## Calculated maximum zone-centre phonon frequency without LO shift and transverse speed of sound for a set of crystals that contain tantalum

This screening covered 14 crystals that contain tantalum. Their maximum zone-centre phonon frequency without LO shift and transverse speed of sound were computed with PET-MAD-S 1.6 in UPET and are collected in the table.

| crystal | structure | max. phonon at Γ, no LO shift (cm⁻¹) | transverse speed of sound (km/s) |
|---|---|---|---|
| Ta2NbRu4W | P4mm | 207.7 | 1.834 |
| Ta2I | C2/m | 211.9 | 2.142 |
| TaW3 | P2/m | 190.9 | 2.377 |
| TiTaGe2 | P4mm | 323.7 | 2.439 |
| TaAs2 | I4/mmm | 216.1 | 2.912 |
| TiTaMo4 | Cmmm | 265.1 | 2.917 |
| HfTa2CN2 | P3m1 | 611.4 | 2.919 |
| TaNb2C3 | Cm | 571.8 | 2.932 |
| HfTa3C4 | Pm-3m | 623.2 | 3.283 |
| Ta5NbN6 | Cm | 701.0 | 3.607 |
| Ta5NbV2C8 | P2/m | 704.4 | 3.708 |
| Ta2NbN3 | P-6 | 689.0 | 3.747 |
| Ti3TaSi4 | Pm | 460.2 | 4.072 |
| TaNbN2 | Pc | 591.5 | 4.390 |

On the whole, the higher the maximum zone-centre phonon frequency without LO shift, the higher the transverse speed of sound. The rule does not hold for every pair. Although HfTa3C4 has the higher maximum zone-centre phonon frequency without LO shift (623.2 cm⁻¹, compared with 460.2 cm⁻¹ for Ti3TaSi4), its transverse speed of sound of 3.283 km/s is lower than the 4.072 km/s of Ti3TaSi4. Likewise, Ta5NbN6 has a higher maximum zone-centre phonon frequency without LO shift than TaNbN2 (701.0 cm⁻¹ and 591.5 cm⁻¹), and yet the transverse speed of sound is lower for Ta5NbN6, with 3.607 km/s as opposed to 4.390 km/s for TaNbN2. Mean maximum zone-centre phonon frequency without LO shift: 648.2 cm⁻¹ for the 4 crystals that contain nitrogen, 377.5 cm⁻¹ for all others.